Each of the 12 crystals of space group P4/mmm below appears with its mean nearest-neighbour distance, formation energy and density, computed with PBEsol in VASP 6.6.1.

| crystal | mean nearest-neighbour distance (Å) | formation energy (eV/atom) | density (g/cm³) |
|---|---|---|---|
| Ba3ZrSn2O9 | 2.24 | -2.71 | 6.83 |
| Ga2Pt8Te | 2.72 | -0.34 | 17.24 |
| ScCu2Pd | 2.72 | -0.34 | 8.04 |
| LaPd2Pb | 3.04 | -0.55 | 10.82 |
| Mg6CuAu | 2.94 | -0.15 | 4.55 |
| Ca3AlN3 | 2.10 | -0.88 | 2.83 |
| NaLiO2 | 2.22 | -0.64 | 2.36 |
| Cd2Hg2SO3 | 2.31 | -0.50 | 9.48 |
| Al2Pt8Te | 2.72 | -0.53 | 16.55 |
| NaBi | 3.40 | -0.31 | 6.93 |
| CoNiGe4 | 2.43 | -0.24 | 7.65 |
| Zr2AuSbO6 | 2.19 | -2.03 | 7.39 |

- For mean nearest-neighbour distance, the extremes are NaBi with 3.40 Å and Ca3AlN3 with 2.10 Å.
- There is a tendency for the formation energy to be higher where the mean nearest-neighbour distance is larger.
- For LaPd2Pb and CoNiGe4, the tendency is reversed. Although LaPd2Pb has the larger mean nearest-neighbour distance (3.04 Å against 2.43 Å), its formation energy of -0.55 eV/atom is lower than that of CoNiGe4, -0.24 eV/atom.
- A close match in mean nearest-neighbour distance does not mean a close match in formation energy: NaLiO2 and Zr2AuSbO6 have 2.22 Å and 2.19 Å, but -0.64 eV/atom and -2.03 eV/atom.